Computed formation energy, elastic constant C13 and Poisson's ratio across crystals that contain gallium

None of the values below were measured. The formation energy, elastic constant C13 and Poisson's ratio of these 11 crystals that contain gallium were calculated with PET-OMAD-S in UPET.

| crystal | structure | formation energy (eV/atom) | C13 (GPa) | Poisson's ratio |
|---|---|---|---|---|
| GaAgTeSe | P3m1 | -0.144 | 55.3 | 0.4068 |
| Ga2InSbN2 | P3m1 | -0.253 | 20.9 | 0.3927 |
| YGa2N3 | P-3m1 | -0.635 | 88.8 | 0.3160 |
| GaIn5N6 | P31m | -0.102 | 83.5 | 0.3157 |
| GaHgSbTe | R3m | -0.133 | 29.1 | 0.3132 |
| ScAl2GaN4 | P3m1 | -1.283 | 112.3 | 0.3102 |
| GaInSb2 | I-42d | -0.095 | 34.9 | 0.2890 |
| TiGa | P4/mmm | -0.528 | 87.5 | 0.2721 |
| Ga5BP2N4 | P3m1 | -0.406 | 73.1 | 0.2704 |
| GaBN2 | R3m | -0.593 | 112.7 | 0.2640 |
| GaN | wurtzite | -0.611 | 86.6 | 0.2635 |

GaInSb2 tops the list for formation energy with -0.095 eV/atom, while ScAl2GaN4 comes last with -1.283 eV/atom. As a rule, the formation energy falls as the elastic constant C13 rises in this table. Not every pair fits. With an elastic constant C13 of 83.5 GPa, GaIn5N6 is ahead of Ga2InSbN2 at 20.9 GPa, but its formation energy of -0.102 eV/atom is higher than the -0.253 eV/atom of Ga2InSbN2. Split the table in two. The 3 crystals that contain indium average -0.150 eV/atom in formation energy, the remainder -0.542 eV/atom. ScAl2GaN4 and GaBN2 have nearly the same elastic constant C13, 112.3 GPa and 112.7 GPa, but clearly different formation energies: -1.283 eV/atom and -0.593 eV/atom.